Films with (11-20) faces that contain tantalum compared by density of states near the Fermi level and work function

Here are 10 films with (11-20) faces that contain tantalum with their density of states near the Fermi level and work function. The values come from r2SCAN calculations run in VASP. The atomic positions and cells were relaxed with PBEsol first, and the calculations here were run on those structures.

```
crystal,crystal structure,film,DOS within 0.2 eV of the Fermi level (states/eV per atom),work function (eV)
HfTa(11-20),R-3m,7.6 Å,1.337,3.392
TaVC(11-20),P3m1,6.0 Å,0.892,3.532
Sc4Ta6C5(11-20),–,"8 Å, Sc at the surface",0.762,2.917
TaNbN(11-20),P3m1,6.2 Å,0.688,3.609
TaNb3N4(11-20),P-6m2,4.4 Å,0.625,4.106
TaGe2Sb(11-20),R3m,5.5 Å,0.581,4.434
TaW2C3(11-20),P-6m2,8.8 Å,0.473,4.529
TaMoN2(11-20),P3m1,6.1 Å,0.367,3.750
TaSiC2(11-20),R3m,8.0 Å,0.204,4.152
TaVN2(11-20),P-6m2,8.5 Å,0.154,4.105
```

As a rule, a larger work function goes along with a lower density of states near the Fermi level in this table, though it doesn't hold for every pair. One exception is TaGe2Sb(11-20) compared with TaVN2(11-20): the work function of TaGe2Sb(11-20) is larger (4.434 eV against 4.105 eV), but its density of states near the Fermi level is higher, at 0.581 states/eV per atom against 0.154 states/eV per atom. The work function ranges from 2.917 eV for Sc4Ta6C5(11-20) up to 4.529 eV for TaW2C3(11-20).